Properties of crystals that contain oxygen: band gap, static permittivity and electronic permittivity

The following entries cover 7 crystals that contain oxygen. Their band gap, static permittivity and electronic permittivity are calculated values, obtained with PBEsol in VASP.

| crystal | structure | band gap (eV) | static relative permittivity | electronic relative permittivity |
|---|---|---|---|---|
| SiO2 | P3_221 | 5.696 | 4.64 | 2.481 |
| LiHO | R3m | 4.726 | 7.62 | 2.618 |
| Ca2ZrTiO6 | P4mm | 2.949 | 25.89 | 4.633 |
| AlSbO3 | R3m | 2.910 | 19.36 | 5.370 |
| ZrHf2TiO8 | Cmmm | 2.582 | 53.60 | 5.521 |
| Na8S3O | Pm-3m | 2.043 | 8.27 | 3.577 |
| V2Zn2O7 | C2/m | 1.892 | 57.32 | 5.601 |

There is a general tendency for the band gap to be smaller in crystals with a higher electronic permittivity. Compared with Na8S3O, AlSbO3 has the higher electronic permittivity (5.370 against 3.577) and yet the larger band gap (2.910 eV against 2.043 eV).